**Point defects in crystals that contain sulfur: calculated maximum gap near the Fermi level and maximum shift of a host atom**

In the following table you will find 16 point defects in crystals that contain sulfur together with their maximum gap near the Fermi level and maximum shift of a host atom. All of these numbers were calculated with PBE+D3(BJ) in CP2K 2026.2.

```
crystal,crystal structure,defect,max. gap near the Fermi level (eV),max. shift of a host atom (Å)
GeSb2Te2S2,–,"S-on-Te antisite (next to 3 Sb), sheet, cell of 28 atoms",0.218,0.049
Bi2SO2,P-3m1,"Bi interstitial, cell of 31 atoms",0.225,2.747
SnSeS,Imma,"Se-on-S antisite, cell of 24 atoms",0.229,0.025
Sn2Se3S,P3m1,"S vacancy, cell of 23 atoms",0.276,0.649
Sb2S3,R-3m,"Sb vacancy, −0.5% biaxial strain in the (0001) plane, cell of 34 atoms",0.473,0.115
Sn3SeS5,P3m1,"Sn vacancy (site 1 of 3), cell of 35 atoms",0.489,1.173
Sn4Se3S5,Cm,"S-on-Se antisite (site 2 of 2), cell of 24 atoms",0.537,0.026
Sb4Se3S3,Pm,"Se vacancy (site 2 of 6), cell of 39 atoms",0.667,0.321
Al4Se3S,P3m1,"Se vacancy (site 1 of 3), cell of 31 atoms",0.744,0.235
As4Se3S3,–,"As-on-S antisite (site 2 of 3), sheet, cell of 30 atoms",0.764,0.104
Sb8Se5S7,Pm,"Se vacancy (site 3 of 5), cell of 39 atoms",0.797,0.533
SbSI,Pnma,"S interstitial, cell of 25 atoms",0.999,1.326
ZnCd3S4,Cm,"Cd-on-Zn antisite, cell of 32 atoms",1.202,0.180
Sb2SeSI2,P2_1/m,"Se vacancy, cell of 23 atoms",1.209,0.553
Zn3Se2S,P6_3mc,"Zn vacancy (next to 4 Se), cell of 35 atoms",1.216,0.227
Al2S3,R-3c,"F interstitial, cell of 31 atoms",2.072,0.574
```

If I sort the crystals by maximum gap near the Fermi level, the maximum shifts of a host atom show no clear pattern along the list. The maximum gap near the Fermi level of the Bi interstitial in Bi2SO2 (0.225 eV) is close to that of the Se-on-S antisite in SnSeS (0.229 eV). Their maximum shifts of a host atom, however, differ clearly, at 2.747 Å and 0.025 Å.